## Table of crystals that contain phosphorus with volume per atom, band gap and density

We calculate volume per atom, band gap and density for 16 crystals that contain phosphorus with LAK, running VASP 6.6.1, and list the results below. Mean atomic mass needs no calculation. The formula fixes it.

```
crystal,structure,volume per atom (Å³),mean atomic mass (u),band gap (eV),density (g/cm³)
ZrP,rock salt,18.956,61,0.00,5.4
In2PN,P-4m2,21.008,69,0.00,5.4
Al5AsP4,I-4m2,21.287,33,2.27,2.6
Ga4SbP3,Amm2,23.264,62,0.51,4.4
TaNbP2,Imm2,16.322,84,0.00,8.5
AuPTeI,Pmc2_1,31.492,121,0.00,6.4
ZnSnP2,P-4m2,23.486,62,1.18,4.3
CaFe2AsP,I4mm,15.557,52,0.00,5.5
TaNb2P3,I4/mmm,16.641,77,0.00,7.6
TaNbAsP,Imm2,17.052,95,0.00,9.2
AlP,NiAs type,15.926,29,0.00,3.0
In4SbAsP2,R3m,30.091,90,0.00,5.0
GaIn3P4,P-43m,25.169,67,1.51,4.4
Mg2PN3,Cmc2_1,10.800,20,4.68,3.1
V2SiP2S2,P-6m2,16.710,37,0.00,3.6
In4SbAs2P,Cm,30.948,95,0.00,5.1
```

The density spans from 2.6 g/cm³ for Al5AsP4 to 9.2 g/cm³ for TaNbAsP. The mean atomic mass and the density tend to rise together here: a higher mean atomic mass usually comes with a higher density. Not every pair follows the pattern. For In4SbAsP2 and CaFe2AsP, the mean atomic masses are 90 u and 52 u, so In4SbAsP2 has the higher mean atomic mass, yet the densities are 5.0 g/cm³ and 5.5 g/cm³, and the density of In4SbAsP2 is the lower one. The comparison of In4SbAsP2 and CaFe2AsP follows from the volumes. The atoms of In4SbAsP2 occupy 30.091 Å³ each, those of CaFe2AsP only 15.557 Å³. With density given by mean atomic mass over volume per atom, In4SbAsP2 ends up less dense even though its atoms are heavier.